Calculations with MACE-MPA-0 in MACE gave the transverse speed of sound and lattice parameter b of 11 crystals of space group P1 that contain nitrogen, which are collected in the table below.

| crystal | transverse speed of sound (km/s) | b (Å) |
|---|---|---|
| Y2Sc2InN5 | 4.5 | 6.71 |
| Y4Sc2AlInN8 | 4.2 | 6.69 |
| YSc2AlN4 | 5.0 | 6.46 |
| ScAl6Ga4InN12 | 4.5 | 6.12 |
| Sc2AlIn3N6 | 3.1 | 6.03 |
| Ti3GeN4O2 | 3.0 | 5.80 |
| Sc2Al3InN6 | 4.0 | 5.77 |
| Al3GaIn2N6 | 4.2 | 5.67 |
| TiGe3N4O2 | 3.1 | 5.61 |
| Ta5NbC2N | 2.8 | 5.40 |
| Ta4Nb2CN2 | 2.9 | 5.38 |

Of the crystals in the table, YSc2AlN4 had the highest transverse speed of sound, at 5.0 km/s, and Ta5NbC2N the lowest, at 2.8 km/s. Crystals with a higher transverse speed of sound tended to have a larger lattice parameter b as well. One exception was Al3GaIn2N6, whose transverse speed of sound of 4.2 km/s was higher than the 3.1 km/s of Sc2AlIn3N6, while its lattice parameter b, 5.67 Å, was smaller than that of Sc2AlIn3N6, 6.03 Å. A further exception was ScAl6Ga4InN12: its transverse speed of sound of 4.5 km/s was higher than that of Y4Sc2AlInN8 (4.2 km/s), yet its lattice parameter b (6.12 Å) was smaller than the 6.69 Å found for Y4Sc2AlInN8. For the 3 crystals in the table that contain yttrium, the transverse speed of sound averaged 4.6 km/s. The remaining crystals averaged 3.5 km/s.